Reading a table of crystals of space group P3m1: effective hole mass and lattice parameter a

Consider the following 6 crystals of space group P3m1. Their effective hole mass and lattice parameter a were calculated using VASP at the rev-vdW-DF2 level, and the results are given in the table. The mean atomic mass is simply worked out from the formula, and so stands apart from the calculated values.

```
crystal,hole mass (mₑ),mean atomic mass (u),a (Å)
YGe2SbTe5,0.17,110.44,4.28
Ga5In3Se6S2,0.20,76.94,3.84
Sn3Se4S2,0.63,81.79,3.81
HgPbS2,0.68,117.98,4.23
WMoSe3S,0.91,91.46,3.27
Mo2TeSe2S,1.01,84.92,3.32
```

Crystals with a larger lattice parameter a tend, on the whole, to have a smaller effective hole mass. Compare HgPbS2 with Ga5In3Se6S2: HgPbS2 has the larger lattice parameter a, 4.23 Å as against 3.84 Å, and yet its effective hole mass (0.68 mₑ) is larger than that of Ga5In3Se6S2 (0.20 mₑ). Compare Ga5In3Se6S2 and Sn3Se4S2. Their lattice parameters a are nearly equal (3.84 Å and 3.81 Å), whereas the effective hole mass is 0.20 mₑ for the one and 0.63 mₑ for the other. No crystal in the table exceeds the lattice parameter a of YGe2SbTe5, which is 4.28 Å, and none falls below that of WMoSe3S, which is 3.27 Å.